The table below lists the mean nearest-neighbour distance and lattice thermal conductivity at 300 K of 7 crystals of space group I-42d, all calculated with PET-OMAD-S in UPET.

| crystal | mean nearest-neighbour distance (Å) | lattice thermal conductivity at 300 K (W/(m K)) |
|---|---|---|
| GaAlP2 | 2.360 | 39 |
| BeGeAs2 | 2.291 | 36 |
| ZnGeAs2 | 2.441 | 16 |
| SiS2 | 2.141 | 9 |
| MgCdS2 | 2.463 | 7 |
| MgCdTe2 | 2.792 | 5 |
| MgCdSe2 | 2.586 | 4 |

Of the crystals listed, MgCdTe2 has the largest mean nearest-neighbour distance (2.792 Å) and SiS2 the smallest (2.141 Å). There is a tendency, rather than a strict rule, for a higher lattice thermal conductivity at 300 K to accompany a smaller mean nearest-neighbour distance. The trend does not hold for GaAlP2 and SiS2. Although the lattice thermal conductivity at 300 K of GaAlP2 is higher (39 W/(m K) against 9 W/(m K)), its mean nearest-neighbour distance of 2.360 Å is larger than the 2.141 Å of SiS2. Consider MgCdS2 2.463 Å, MgCdSe2 2.586 Å, MgCdTe2 2.792 Å. Here a single element moves down its group, and with each step the mean nearest-neighbour distance becomes larger.